Table of substitution energy and maximum gap near the Fermi level for point defects in crystals that contain zinc

This table holds 7 point defects in crystals that contain zinc. Each row gives the substitution energy and maximum gap near the Fermi level, calculated with PBE in Quantum ESPRESSO.

| crystal | crystal structure | defect | substitution energy (eV) | max. gap near the Fermi level (eV) |
|---|---|---|---|---|
| MgZnSe2 | P3m1 | Br-doped, cell of 36 atoms | 1.29 | 1.245 |
| MgZn2O3 | Imm2 | Al-doped, cell of 30 atoms | -2.64 | 1.510 |
| Mg2Zn3O5 | R3m | Cd-doped, cell of 30 atoms | 1.04 | 1.063 |
| ZnCdSeS | P3m1 | I-doped, −1% biaxial strain in the (0001) plane, cell of 36 atoms | 1.65 | 0.911 |
| ZnBeO2 | P3m1 | Al-doped, cell of 36 atoms | -2.01 | 2.283 |
| Zn2CdSeS2 | Imm2 | Br-doped, cell of 30 atoms | 0.99 | 1.100 |
| MgZnW2O8 | P2 | F-doped, cell of 24 atoms | 0.39 | 3.160 |

As a rule, a larger maximum gap near the Fermi level comes with a lower substitution energy. The rule is a tendency, not a law. An exception is F-doped MgZnW2O8 against Al-doped MgZn2O3: F-doped MgZnW2O8 has the larger maximum gap near the Fermi level of the two (3.160 eV against 1.510 eV), yet its substitution energy of 0.39 eV is higher than that of Al-doped MgZn2O3 (-2.64 eV). The 3 crystals that contain selenium have a mean maximum gap near the Fermi level of 1.085 eV. The others have a mean of 2.004 eV. The defects have no charge, and their energies assume exchange of atoms with the pure elements.